**Volume per atom and density of crystals of space group P3m1**

For each of 13 crystals of space group P3m1, the volume per atom and density were calculated with PBE, using ABINIT, and are entered in the table.

| crystal | volume per atom (Å³) | density (g/cm³) |
|---|---|---|
| HgSiPN | 17.7 | 6.43 |
| TaWMo | 16.6 | 15.33 |
| In2SbAs | 33.0 | 5.36 |
| SiGe2 | 22.6 | 4.25 |
| AlGa2SbP2 | 23.7 | 4.08 |
| Si5Sn | 22.7 | 3.15 |
| Al2GaAs3 | 23.6 | 4.09 |
| KNaPb7 | 35.9 | 7.78 |
| Si2Ge | 21.4 | 3.33 |
| AlGa2SbN2 | 17.0 | 5.15 |
| Al3PN2 | 13.5 | 2.87 |
| SiSn7 | 34.5 | 5.16 |
| ScAlGaN3 | 9.9 | 5.14 |

Of all entries, KNaPb7 shows the largest volume per atom (35.9 Å³) and ScAlGaN3 the smallest (9.9 Å³). Between the density and the volume per atom there is no clear connection in this set. Mean atomic mass in u divided by volume per atom in Å³, times 1.6605, gives density in g/cm³. For AlGa2SbN2 and SiSn7 the density is almost equal (5.15 g/cm³, 5.16 g/cm³), while the volume per atom is 17.0 Å³ for the first and 34.5 Å³ for the second. Mean volume per atom: 14.5 Å³ for the 4 crystals that contain nitrogen, 26.0 Å³ for the rest.